Using VASP 6.6.1 with PBEsol, I calculated the density of states near the Fermi level and Fermi velocity of 17 crystals that contain ruthenium, and these are the values. All structures come from an earlier relaxation with PBE.

```
crystal   structure  DOS within 0.2 eV of the Fermi level (states/eV per atom)  mean Fermi velocity (×10⁵ m/s)
NbCoRuMo       Pmmm                                                        1.1                             4.3
Ru2SiGe      P4/mmm                                                        0.2                             8.1
CuRu3         P-6m2                                                        0.8                             5.0
TiTaRu2      P4/mmm                                                        0.8                             2.9
LiTlRu2      I4/mmm                                                        1.3                             3.7
NiRu         P4/mmm                                                        1.4                             3.6
TiAlNiRu       P4mm                                                        0.4                             3.8
Al2CuRu      P4/mmm                                                        0.3                             6.5
TiAlAgRu      F-43m                                                        0.8                             3.7
TaAlNiRu       P4mm                                                        0.9                             3.0
NiPtRu2        C2/m                                                        1.5                             2.9
NiCuRu         I4mm                                                        1.3                             2.7
FeRu           R-3m                                                        1.2                             3.8
CoPdPtRu       Pmmm                                                        1.5                             3.0
RuMo      CsCl type                                                        2.0                             3.3
AlRu      CsCl type                                                        0.8                             5.5
Ni3Ru          R-3m                                                        1.7                             2.3
```

As a tendency, the crystals whose Fermi velocity is higher have a lower density of states near the Fermi level. Compared with TiTaRu2, LiTlRu2 has a higher Fermi velocity (3.7 ×10⁵ m/s against 2.9 ×10⁵ m/s) and still a density of states near the Fermi level that is higher (1.3 states/eV per atom against 0.8 states/eV per atom). Split by whether they contain aluminium, the crystals give mean densities of states near the Fermi level of 0.6 states/eV per atom (the 5 that do) and 1.2 states/eV per atom (the rest).